### Distance to the site's neighbours and change in volume per atom of point defects in crystals that contain tin

16 point defects in crystals that contain tin listed. Their distance to the site's neighbours and change in volume per atom were calculated with PBE+D3(BJ), run in VASP.

| crystal | crystal structure | defect | mean distance to neighbours (Å) | change in volume (%) |
|---|---|---|---|---|
| ZrSnSe2S2 | P3m1 | N-doped, cell of 24 atoms | 2.18 | −3.2 |
| SnSe2 | CdI2 type | Ga-doped, cell of 27 atoms | 2.65 | −2.7 |
| Sn4TeS7 | P3m1 | 6.25% Al | 2.48 | −2.2 |
| Hf2Sn3Se3S7 | P3m1 | 14.3% P | 2.61 | −1.5 |
| Sn3Se2S4 | P-3m1 | Nb-doped, cell of 36 atoms | 2.50 | −1.1 |
| HfSnSe4 | P2/m | S-doped, cell of 24 atoms | 2.59 | −0.6 |
| HfSnO4 | P-3m1 | N-doped, cell of 24 atoms | 2.13 | 0.0 |
| Pt3SnSe2S6 | P3m1 | Sb-doped, cell of 36 atoms | 2.60 | 0.2 |
| HfSnSe2S2 | P3m1 | 12.5% Sb | 2.96 | 0.4 |
| ZrHfSnS6 | P3m1 | La-doped, cell of 36 atoms | 2.76 | 1.2 |
| ZrSn4Se2S8 | P3m1 | 25% Bi | 2.77 | 1.3 |
| ZrTi2SnS8 | C2/m | 12.5% Cl | 2.68 | 1.7 |
| Sn4Se5S3 | Cm | 25% Bi | 2.84 | 1.9 |
| HfSn2SeS5 | P3m1 | 20% Sb | 3.04 | 3.4 |
| TaSnSe4 | P-3m1 | In-doped, cell of 24 atoms | 2.75 | 3.8 |
| TiSn3Se8 | C2/m | 6.25% Sb | 2.73 | 4.5 |

For change in volume per atom, TiSn3Se8 with 6.25% Sb is at the top with 4.5 % and N-doped ZrSnSe2S2 at the bottom with −3.2 %. Most crystals here follow one pattern. The larger the distance to the site's neighbours, the larger the change in volume per atom. A few break it. Not all pairs follow. For Ga-doped SnSe2, distance to the site's neighbours is 2.65 Å and change in volume per atom is −2.7 %. For N-doped HfSnO4, distance to the site's neighbours is 2.13 Å and change in volume per atom is 0.0 %. So the larger distance to the site's neighbours comes with the smaller change in volume per atom here.